Listed below are the transverse speed of sound, minimum optical phonon frequency and longitudinal speed of sound of 9 crystals that contain oxygen. All values are calculated, with SevenNet-0+D3(BJ) as the method and SevenNet 0.13.0 as the program.

| crystal | structure | transverse speed of sound (km/s) | min. optical phonon at Γ (cm⁻¹) | longitudinal speed of sound (km/s) |
|---|---|---|---|---|
| SiCO4 | F-43m | 5.6 | −192.1 | 11.625 |
| Ca4SbAsO | I4mm | 2.5 | 72.2 | 4.697 |
| Mg4ZnCdO6 | P-3m1 | 3.8 | 72.6 | 7.025 |
| Na2Nb4O11 | C2/m | 2.4 | 72.7 | 4.647 |
| Mg2CdSnO4 | Pm | 2.6 | 81.0 | 5.155 |
| YGa2InO6 | P-3m1 | 3.2 | 85.9 | 6.453 |
| In2SiGeO7 | Cm | 3.0 | 95.0 | 6.117 |
| HfTi2SiO8 | Immm | 4.1 | 98.0 | 7.807 |
| TiSiN2O | Cc | 3.7 | 136.2 | 6.998 |

Ordering the crystals by transverse speed of sound reproduces their order by longitudinal speed of sound in every position. The 4 crystals that contain silicon have a mean longitudinal speed of sound of 8.137 km/s, compared with 5.595 km/s for the others. The longitudinal speed of sound ranges from 4.647 km/s for Na2Nb4O11 to 11.625 km/s for SiCO4. Any negative entry in the table of phonon frequencies should be read as an imaginary frequency. Such a value indicates that the structure, as given, is not stable.